Crystals of space group R-3c and their calculated band gap, formation energy and lattice parameter a

Below are the band gap, formation energy and lattice parameter a of 7 crystals of space group R-3c. They were calculated with TPSS. The program was VASP. Mean atomic mass comes directly from the formula. The calculations do not produce it.

```
crystal  band gap (eV)  formation energy (eV/atom)   a (Å)  mean atomic mass (u)
SrHfO3            4.22                     -3.4588  5.8117                 62.82
SrSnO3            1.87                     -2.3066  5.8058                 50.87
SrNbO3            0.00                     -2.9009  5.7319                 45.70
SrZrO3            3.79                     -3.3699  5.8587                 45.37
SrTiO3            2.00                     -3.2323  5.5560                 36.70
CaNbO3            0.00                     -2.8475  5.6434                 36.20
YAlO3             5.14                     -3.4417  5.2794                 32.78
```

Crystals with a larger lattice parameter a mostly have a higher mean atomic mass as well. SrZrO3 and SrSnO3 form an exception. SrZrO3 has the larger lattice parameter a of the two, with 5.8587 Å against 5.8058 Å. Its mean atomic mass, however, is lower, with 45.37 u against 50.87 u. The lattice parameter a ranges from 5.2794 Å for YAlO3 to 5.8587 Å for SrZrO3.